Volume per atom and band gap in crystals that contain gallium, computed values

Below are 15 crystals that contain gallium. We calculated their volume per atom and band gap with LAK, using VASP 6.6.1. No calculation is needed for the mean atomic mass. The formula gives it.

```
crystal            volume per atom (Å³)  mean atomic mass (u)  band gap (eV)
ScGa3N4 (Pm-3m)                   10.18                  38.8           0.82
GaAlN2 (R-3m)                      8.92                  31.2           3.31
GaAl3N4 (Pm-3m)                    8.60                  25.8           2.91
Li2GaIr (F-43m)                   13.46                  69.0           0.00
Al2GaInN4 (Cm)                    12.17                  36.8           2.42
GaIn4As2N3 (R3m)                  20.11                  72.1           0.00
GaP (R-3m)                        21.24                  50.3           1.49
Zr2Ga (I4/mcm)                    21.30                  84.1           0.00
AlGa5N6 (P3m1)                    11.59                  38.3           2.61
Ga2AsN (P3m1)                     17.51                  57.1           0.00
GaAl3N4 (P-43m)                   10.81                  25.8           4.42
Ga2In3As5 (I-4m2)                 27.51                  85.9           0.38
Al4GaSb4As (Cm)                   29.29                  74.0           1.15
Ga2CO (P3m1)                      12.81                  41.9           0.00
GaBPN (Pmc2_1)                    12.10                  31.4           1.06
```

The mean band gap is 2.80 eV for the 6 crystals that contain aluminium. It is 0.42 eV for the remaining crystals. Crystals with a larger band gap tend to have a lower mean atomic mass. Take Al4GaSb4As and Ga2CO. The band gap of Al4GaSb4As is larger (1.15 eV vs. 0.00 eV), but its mean atomic mass is higher (74.0 u vs. 41.9 u). This goes against the trend.